# Density and volume per atom, calculated for crystals that contain silicon

The table gives density and volume per atom for 10 crystals that contain silicon, calculated with PBE in CP2K 2026.2. The mean atomic masses are fixed by the formulas and were not calculated. With PBE, volumes usually come out slightly too large and densities slightly too low.

| crystal | density (g/cm³) | mean atomic mass (u) | volume per atom (Å³) |
|---|---|---|---|
| Co2NiSi6 (Cmmm) | 4.920 | 38 | 12.940 |
| SiO2 (P6_422) | 2.386 | 20 | 13.941 |
| Si2Ge2Sn (R3m) | 4.294 | 64 | 24.760 |
| HfSiSe (P4/nmm) | 8.692 | 95 | 18.184 |
| Ti2NiWSi4 (Pm) | 6.519 | 56 | 14.348 |
| PdRuSi2 (Pmn2_1) | 7.677 | 66 | 14.258 |
| Si2Bi2O (I4/mmm) | 5.254 | 98 | 30.980 |
| LuPt2Si2 (I4/mmm) | 12.099 | 124 | 17.054 |
| Ti2Si3Sn2C3 (R3m) | 4.748 | 45 | 15.859 |
| NiRuSi4 (R-3m) | 5.248 | 45 | 14.349 |

The volume per atom is largest for Si2Bi2O and smallest for Co2NiSi6. A higher mean atomic mass tends to go with a larger volume per atom, though not without exceptions. The tendency fails for PdRuSi2 and Ti2Si3Sn2C3: mean atomic mass 66 u against 45 u, volume per atom 14.258 Å³ against 15.859 Å³. The crystal with the higher mean atomic mass, PdRuSi2, has the smaller volume per atom. Volume per atom values of 17.054 Å³ for LuPt2Si2 and 24.760 Å³ for Si2Ge2Sn give another exception: the volume per atom of LuPt2Si2 is smaller, although its mean atomic mass is higher (124 u against 64 u). Averaged over the 3 crystals that contain nickel, the volume per atom is 13.879 Å³, against 19.291 Å³ for the rest.